## Minimum optical phonon frequency, volume per atom, maximum zone-centre phonon frequency without LO shift and formation energy for crystals of four elements

For 13 crystals of four elements, the table reports minimum optical phonon frequency, volume per atom, maximum zone-centre phonon frequency without LO shift and formation energy. All entries come from SevenNet-0 calculations run in SevenNet.

| crystal | min. optical phonon at Γ (cm⁻¹) | volume per atom (Å³) | max. phonon at Γ, no LO shift (cm⁻¹) | formation energy (eV/atom) |
|---|---|---|---|---|
| SrSc2HfO6 (R32) | -216.45 | 12.930 | 714.3 | -3.28 |
| Sr2LaTaO6 (P4/mmm) | -261.18 | 16.201 | 791.9 | -2.83 |
| K2SnPbF6 (P4/mmm) | -150.20 | 21.872 | 362.5 | -2.42 |
| HfTi2Ge3O9 (P4mm) | -168.10 | 13.030 | 971.1 | -2.26 |
| Hf2Ti3TaN6 (Cm) | 73.40 | 10.566 | 567.1 | -1.68 |
| Sr2ZrVS6 (P-3m1) | -89.96 | 23.626 | 369.9 | -1.46 |
| CdCu2SiO4 (P-3m1) | -39.89 | 12.139 | 708.7 | -0.88 |
| Lu2GaPt8Sb (R3m) | -54.57 | 18.397 | 250.1 | -0.72 |
| CoIrRu2Si8 (R-3m) | 33.19 | 14.521 | 336.0 | -0.43 |
| CrW2Mo5N8 (Pm) | 27.57 | 10.141 | 573.6 | -0.40 |
| NiPdRuSi6 (I4mm) | -45.90 | 14.920 | 329.8 | -0.39 |
| ZnCrGaFe (P4mm) | 131.36 | 12.884 | 195.9 | 0.00 |
| Fe2Co2NiPt (P4mm) | 78.76 | 12.128 | 278.3 | 0.02 |

Sorting by minimum optical phonon frequency shows a tendency: the higher the minimum optical phonon frequency, the higher the formation energy, with some departures. For Hf2Ti3TaN6 (minimum optical phonon frequency 73.40 cm⁻¹, formation energy -1.68 eV/atom) and NiPdRuSi6 (minimum optical phonon frequency -45.90 cm⁻¹, formation energy -0.39 eV/atom), the tendency fails: the higher minimum optical phonon frequency belongs to Hf2Ti3TaN6, yet its formation energy is lower. Of the entries, 3 contain strontium. Their mean formation energy is -2.52 eV/atom, against -0.92 eV/atom for the remainder. Values of formation energy range from -3.28 eV/atom for SrSc2HfO6 up to 0.02 eV/atom for Fe2Co2NiPt.

A negative phonon frequency in the table represents an imaginary frequency. This shows that the structure is not stable in its present form.